## Crystals that contain lithium: maximum zone-centre phonon frequency without LO shift, density and mean nearest-neighbour distance

The values below are calculated, not measured. They give the maximum zone-centre phonon frequency without LO shift, density and mean nearest-neighbour distance of 13 crystals that contain lithium, from MACE-MPA-0 runs in MACE. The mean atomic mass comes from the formula alone, not from the calculations.

| crystal | structure | mean atomic mass (u) | max. phonon at Γ, no LO shift (cm⁻¹) | density (g/cm³) | mean nearest-neighbour distance (Å) |
|---|---|---|---|---|---|
| LiCdSn | P6_3/mmc | 79.35 | 229 | 5.79 | 2.978 |
| Li2CeYSe4 | C2/m | 69.85 | 231 | 4.76 | 2.802 |
| Li2Se | antifluorite | 30.95 | 340 | 2.79 | 2.620 |
| LiInAsCl | R3m | 58.03 | 315 | 3.61 | 2.566 |
| LiGa3As2Se2 | P-4m2 | 65.49 | 350 | 4.57 | 2.486 |
| Li3InB | Pm-3m | 29.29 | 646 | 2.98 | 2.348 |
| NaLiBi2O6 | Cmmm | 54.39 | 598 | 6.58 | 2.196 |
| Li2Hf2O5 | P4/mmm | 50.09 | 782 | 6.08 | 2.151 |
| LiBiO3 | C2/m | 52.78 | 572 | 6.20 | 2.105 |
| CsLiTaNbO6 | R3m | 50.97 | 834 | 5.98 | 2.015 |
| LiCoF4 | P2_1/c | 23.64 | 518 | 3.36 | 1.923 |
| Li2GaBiO4 | P-3m1 | 44.57 | 833 | 5.23 | 1.906 |
| LiCu7O4 | C2/m | 42.98 | 723 | 5.46 | 1.851 |

As a rule, the maximum zone-centre phonon frequency without LO shift is lower where the mean nearest-neighbour distance is larger. The rule does not always hold. Among the departures from this tendency is Li3InB. Its mean nearest-neighbour distance of 2.348 Å exceeds the 1.923 Å of LiCoF4, whereas its maximum zone-centre phonon frequency without LO shift (646 cm⁻¹) is higher than the 518 cm⁻¹ found for LiCoF4.

LiCoF4 and Li2GaBiO4 have nearly the same mean nearest-neighbour distance: 1.923 Å and 1.906 Å. Their maximum zone-centre phonon frequency without LO shift differs clearly, 518 cm⁻¹ against 833 cm⁻¹. Split the table in two. The 6 crystals that contain oxygen have a mean maximum zone-centre phonon frequency without LO shift of 724 cm⁻¹. The remaining ones average 376 cm⁻¹.